For 8 crystals of two elements, the volume per atom and density were calculated with PBE using VASP, and the results are given below. The mean atomic mass is taken from the formula, so it is not an output of the calculations.

| crystal | mean atomic mass (u) | volume per atom (Å³) | density (g/cm³) |
|---|---|---|---|
| CuH2 (P4bm) | 21.85 | 9.5 | 3.8 |
| Si5C2 (P4/mmm) | 23.49 | 13.6 | 2.9 |
| Cu3N (ReO3 type) | 51.16 | 14.1 | 6.0 |
| MnO (I-43m) | 35.47 | 17.2 | 3.4 |
| Be2Se3 (P6_3/mmc) | 50.99 | 17.5 | 4.8 |
| Hf5S3 (P-6m2) | 123.58 | 18.8 | 10.9 |
| GdO (Cm) | 86.62 | 19.7 | 7.3 |
| W4S (P6/mmm) | 153.48 | 24.4 | 10.5 |

As a tendency, the volume per atom increases with the mean atomic mass, so crystals with a higher mean atomic mass mostly show a larger volume per atom. Cu3N and MnO break the pattern. The mean atomic mass is 51.16 u for Cu3N and 35.47 u for MnO, yet the volume per atom of Cu3N, 14.1 Å³, is smaller than the 17.2 Å³ of MnO. W4S has the largest volume per atom in the table, 24.4 Å³, and CuH2 has the smallest, 9.5 Å³.